# Maximum gap near the Fermi level, defect formation energy, outward shift of the neighbours and maximum shift of a host atom of silver vacancies in crystals that contain sulfur

Below are the maximum gap near the Fermi level, defect formation energy, outward shift of the neighbours and maximum shift of a host atom for 6 silver vacancies in crystals that contain sulfur, calculated with PBEsol as implemented in the unnamed code.

| crystal | crystal structure | defect | max. gap near the Fermi level (eV) | defect formation energy (eV) | mean outward shift of neighbours (Å) | max. shift of a host atom (Å) |
|---|---|---|---|---|---|---|
| ScZrAgS4 | Imma | Ag vacancy, cell of 27 atoms | 0.57 | 1.06 | -0.042 | 0.09 |
| In2CuAgS4 | P-4m2 | Ag vacancy, cell of 31 atoms | 0.32 | 0.59 | -0.161 | 0.17 |
| InAgS2 | Fdd2 | Ag vacancy, −1% biaxial strain in the (110) plane, cell of 31 atoms | 0.52 | 1.00 | -0.161 | 0.19 |
| Ga2Ag2Te3S | C2 | Ag vacancy, cell of 31 atoms | 0.59 | 0.58 | -0.200 | 0.29 |
| AgHgAsS3 | Cc | Ag vacancy, cell of 35 atoms | 0.90 | 0.96 | 0.135 | 0.57 |
| Ag10SbPS8 | Cm | Ag vacancy (site 3 of 6), cell of 39 atoms | 0.82 | 0.23 | -0.061 | 0.80 |

As a rough rule in this table, the maximum shift of a host atom is smaller for crystals whose defect formation energy is higher, although not every pair follows it. One pair that goes against the trend is the Ag vacancy in InAgS2 and the Ag vacancy in In2CuAgS4. The defect formation energy is 1.00 eV for the Ag vacancy in InAgS2 and 0.59 eV for the Ag vacancy in In2CuAgS4, while the maximum shift of a host atom is 0.19 Å and 0.17 Å, so the maximum shift of a host atom of the Ag vacancy in InAgS2 is larger despite its higher defect formation energy. The defect energies are for neutral defects, with atoms exchanged with the pure elements.